Distance to the site's neighbours, change in volume per atom and maximum gap near the Fermi level for a set of antimony-doped crystals

For 19 antimony-doped crystals, the distance to the site's neighbours, change in volume per atom and maximum gap near the Fermi level were calculated in the unnamed code at the r2SCAN level and are listed below.

| crystal | crystal structure | defect | mean distance to neighbours (Å) | change in volume (%) | max. gap near the Fermi level (eV) |
|---|---|---|---|---|---|
| SnPb5Te4S2 | Pm | Sb-doped, cell of 24 atoms | 3.136 | −0.37 | 0.560 |
| Ga2Te3 | I4_1md | Sb-doped, cell of 30 atoms | 2.640 | −0.10 | 0.457 |
| CuPN2 | I-42d | Sb-doped, cell of 40 atoms | 1.962 | 3.53 | 1.353 |
| Sn3Pb3Se5S | P3m1 | Sb-doped, cell of 48 atoms | 2.909 | 0.21 | 0.296 |
| MgZnO2 | C2/m | Sb-doped, cell of 24 atoms | 2.309 | 7.97 | 1.614 |
| SiGe | P1 | Sb-doped, cell of 48 atoms | 2.582 | 0.93 | 0.690 |
| ZnP2 | Pna2_1 | Sb-doped, cell of 24 atoms | 2.525 | 3.03 | 1.312 |
| MgSnO3 | R-3 | Sb-doped, cell of 40 atoms | 2.271 | 3.64 | 1.776 |
| ZnO | wurtzite | Sb-doped, cell of 36 atoms | 2.172 | 3.31 | 1.492 |
| InCuTe2 | I-42d | Sb-doped, cell of 32 atoms | 2.651 | −0.30 | 0.363 |
| SiSn | zinc blende | Sb-doped, cell of 32 atoms | 2.641 | 0.56 | 0.495 |
| In2AsP | Pmn2_1 | Sb-doped, cell of 32 atoms | 2.774 | 1.35 | 0.457 |
| Mg4TeS3 | Pm | Sb-doped, cell of 32 atoms | 2.790 | −0.05 | 1.525 |
| CaP | P-62m | Sb-doped, cell of 72 atoms | 2.578 | 0.81 | 0.575 |
| SiC | P6_3mc | Sb-doped, cell of 32 atoms | 2.061 | 3.01 | 2.507 |
| InP | zinc blende | Sb-doped, cell of 32 atoms | 2.709 | 1.53 | 0.494 |
| MgSiP2 | I-42d | Sb-doped, cell of 64 atoms | 2.542 | 1.27 | 1.604 |
| AlN | zinc blende | Sb-doped, cell of 54 atoms | 2.192 | 2.63 | 2.885 |
| Al2CuAsSe2 | I-4m2 | Sb-doped, cell of 30 atoms | 2.569 | 1.81 | 0.788 |

The largest change in volume per atom in the table belongs to Sb-doped MgZnO2 (7.97 %), the smallest to Sb-doped SnPb5Te4S2 (−0.37 %). Distance to the site's neighbours and change in volume per atom tend to move in opposite directions here, with some exceptions. Compare Sb-doped MgZnO2 with Sb-doped SiC. The distance to the site's neighbours of Sb-doped MgZnO2 is larger (2.309 Å against 2.061 Å), yet its change in volume per atom (7.97 %) is larger than that of Sb-doped SiC (3.01 %). Sb-doped MgZnO2 and Sb-doped MgSnO3 have nearly the same distance to the site's neighbours (2.309 Å and 2.271 Å) but clearly different changes in volume per atom (7.97 % and 3.64 %). Averaged over the 3 crystals that contain oxygen, the change in volume per atom is 4.97 %, against 1.24 % for the rest.